The following table presents the maximum atomic spin moment, defect formation energy and density of states near the Fermi level of 8 point defects in crystals that contain manganese, as calculated with PBEsol using VASP.

```
crystal,crystal structure,defect,max. spin moment of an atom (μB),defect formation energy (eV),DOS within 0.4 eV of the Fermi level (states/eV per atom)
V2MnFe,P4/mmm,"Mn vacancy, cell of 31 atoms",0.708,2.10,0.9
NaMnP,P4/nmm,"O interstitial, cell of 25 atoms",1.943,-0.98,0.6
MnAlGe,P4/nmm,"Ge vacancy, cell of 23 atoms",2.005,2.34,0.5
Mn2Fe2Co,I4mm,"Co vacancy, cell of 24 atoms",2.637,1.97,1.2
MnGaCo2,Heusler,"Mn vacancy, cell of 31 atoms",2.700,2.59,0.9
MnFeCoNi5,P4/mmm,"Co-on-Ni antisite (next to 4 Mn and 8 Ni), cell of 32 atoms",3.076,0.29,1.0
MnInNi2,Heusler,"In vacancy, cell of 31 atoms",3.650,2.57,0.7
Mn3Ni2PtSb3,P3m1,"O interstitial, cell of 37 atoms",3.695,-0.19,0.3
```

In the present set, the maximum atomic spin moment offers no clear indication of the density of states near the Fermi level. On average, the maximum atomic spin moment is 3.474 μB for the 3 crystals that contain nickel and 1.999 μB for the others. The defect energies apply to neutral defects and are referenced to atoms exchanged with the pure elements.